What follows is a table of 6 crystals of space group C222, each given with its minimum direct gap and mean nearest-neighbour distance. None of these figures was measured: they come from calculations with PBE, carried out in VASP 6.6.1.

\begin{tabular}{lrr}
\hline
crystal & minimum direct gap (eV) & mean nearest-neighbour distance (Å) \\
\hline
TiSi2O6 & 4.104 & 1.650 \\
Ti2SnO6 & 3.429 & 1.832 \\
TiC2O6 & 2.767 & 1.429 \\
AlGa5P6 & 1.709 & 2.382 \\
ZnCd3PbTe4Se & 0.749 & 2.772 \\
Cd6Te4SeS & 0.473 & 2.742 \\
\hline
\end{tabular}

Broadly speaking, mean nearest-neighbour distance and minimum direct gap move in opposite directions in this table. The trend fails for TiSi2O6 against TiC2O6: TiSi2O6 leads in mean nearest-neighbour distance (1.650 Å against 1.429 Å), but its minimum direct gap is larger (4.104 eV against 2.767 eV). The largest mean nearest-neighbour distance in the table belongs to ZnCd3PbTe4Se (2.772 Å), the smallest to TiC2O6 (1.429 Å).